# Debye temperature, lattice parameter b and formation energy of crystals of space group Cmmm

The Debye temperature, lattice parameter b and formation energy shown below were not measured but calculated, with PBEsol in ABINIT, for 6 crystals of space group Cmmm.

| crystal | elastic Debye temperature (K) | b (Å) | formation energy (eV/atom) |
|---|---|---|---|
| Li5Mg3 | 372 | 9.7050 | -0.0473 |
| TiTaAl6 | 585 | 8.5550 | -0.3709 |
| TaNbAl6 | 574 | 8.5318 | -0.3785 |
| ScAlIn2N4 | 624 | 8.9496 | -0.6549 |
| ScAlGa2N4 | 796 | 8.4575 | -0.9386 |
| Y2ScAlN4 | 693 | 9.4013 | -1.5562 |

As a rule of thumb for this table, a higher Debye temperature mostly comes with a lower formation energy, even if not every pair of crystals follows it. An exception can be found in TiTaAl6 and TaNbAl6. With 585 K, TiTaAl6 has a higher Debye temperature than TaNbAl6 with 574 K, yet its formation energy (-0.3709 eV/atom) is higher than the formation energy of TaNbAl6 (-0.3785 eV/atom). The mean Debye temperature is 704 K for the 3 crystals that contain scandium and 510 K for the crystals that remain.